## Computed density, formation energy and mean nearest-neighbour distance for crystals that contain bismuth

For 7 crystals that contain bismuth, the density, formation energy and mean nearest-neighbour distance were calculated with PET-OMat-S. The calculations were performed with UPET, and the results are collected in the table. Unlike the other columns, the mean atomic mass is not obtained from the calculations but from the formula of each crystal.

\begin{tabular}{lrrrrr}
\hline
crystal & structure & density (g/cm³) & formation energy (eV/atom) & mean nearest-neighbour distance (Å) & mean atomic mass (u) \\
\hline
LaBi2 & Cmce & 9.19 & -0.70 & 3.2180 & 185.62 \\
GaInBiAs & Pmm2 & 6.16 & -0.07 & 2.6589 & 117.11 \\
InNi2BiSb2 & R3m & 8.56 & -0.08 & 2.7031 & 114.12 \\
NaBiSe2 & R-3m & 5.87 & -0.73 & 2.9993 & 97.48 \\
Na5Sr2Bi3 & I4/mmm & 4.19 & -0.49 & 3.3967 & 91.71 \\
CuBiS2 & R3m & 5.84 & -0.12 & 2.4344 & 84.16 \\
LiMgBi & P4/nmm & 5.66 & -0.35 & 2.9171 & 80.08 \\
\hline
\end{tabular}

Of the crystals listed, LaBi2 has the highest density (9.19 g/cm³) and Na5Sr2Bi3 the lowest density (4.19 g/cm³). The mean atomic masses and densities in the table are broadly correlated: crystals with a higher mean atomic mass mostly show a higher density. Counter to this tendency, the density of GaInBiAs (6.16 g/cm³) is lower than that of InNi2BiSb2 (8.56 g/cm³), even though the mean atomic mass of GaInBiAs is higher (117.11 u vs 114.12 u). The lower density of GaInBiAs compared with InNi2BiSb2, despite its heavier atoms, is explained by its larger volume per atom, 31.578 Å³ against 22.147 Å³.